In this round I calculated work function and surface energy for 11 films that contain nickel using VASP 6.6.1 with PBEsol, and I list the values here.

\begin{tabular}{lrrrr}
\hline
crystal & crystal structure & film & work function (eV) & surface energy (J/m²) \\
\hline
Zn2Ni3Sn2(001) & C2/m & 9.4 Å & 4.4 & 1.322 \\
NiGe(010) & Pnma & 6.9 Å & 4.7 & 1.720 \\
Ni2SbAs(11-20) & P-6m2 & 9.4 Å & 4.8 & 1.114 \\
NiRuSi4(11-20) & R-3m & 5.8 Å & 4.8 & 1.542 \\
VNi2(110) & Immm & 4.1 Å & 4.8 & 2.437 \\
CoNiPdSi6(100) & Imm2 & 7.7 Å & 4.9 & 1.424 \\
MnNi3(111) & Cu3Au type & 6.1 Å & 4.9 & 2.427 \\
NiP2(001) & Pa-3 & 13.5 Å & 5.0 & 1.210 \\
NiPd(110) & P4/mmm & 5.6 Å & 5.1 & 2.099 \\
NiO(101) & P4\_2/mmc & 7.3 Å & 5.2 & 1.202 \\
Ni3Cu(111) & Cu3Au type & 8.1 Å & 5.2 & 2.117 \\
\hline
\end{tabular}

As far as these results go, there is no clear link between surface energy and work function.